Here we have 11 sheets that contain antimony. For each one, the ionisation energy and minimum direct gap were calculated with r2SCAN+D3(BJ) in VASP 6.6.1.

```
crystal                         form  ionisation energy (eV)  minimum direct gap (eV)
Sb2Se3                      3 layers                   5.257                    0.377
BiSb3Te3Se3                 2 layers                   5.133                    0.561
Bi2Sb2Te5S                  2 layers                   5.099                    0.685
Sb2TeSe2     turned 180°, Se over Se                   5.487                    0.971
BiSb3Se6                single layer                   5.690                    1.145
BiSb3Te2Se4             single layer                   5.756                    1.251
InSbS                       4 layers                   5.285                    1.569
Sb2S2O                      2 layers                   5.457                    1.930
SbAsI6                  single layer                   6.228                    2.346
SbI3                        2 layers                   6.242                    2.408
Ge3Sb2O9                    2 layers                   5.882                    4.213
```

In the table, SbI3 has the highest ionisation energy. That value is 6.242 eV. At the other end sits Bi2Sb2Te5S, with 5.099 eV. Put the ionisation energy next to the minimum direct gap. Where the ionisation energy is higher, the minimum direct gap is mostly larger as well. Not every pair follows this. For Sb2Se3, the ionisation energy is 5.257 eV, above the 5.099 eV of Bi2Sb2Te5S. But the minimum direct gap of Sb2Se3 is 0.377 eV, which is smaller than the 0.685 eV of Bi2Sb2Te5S. One more exception involves Sb2TeSe2 and InSbS. On ionisation energy, Sb2TeSe2 is ahead with the higher value: 5.487 eV against 5.285 eV. On minimum direct gap, though, Sb2TeSe2 comes out smaller: 0.971 eV against 1.569 eV. Look at the 3 crystals that contain sulfur. On average their ionisation energy is 5.280 eV. For the rest it is 5.709 eV.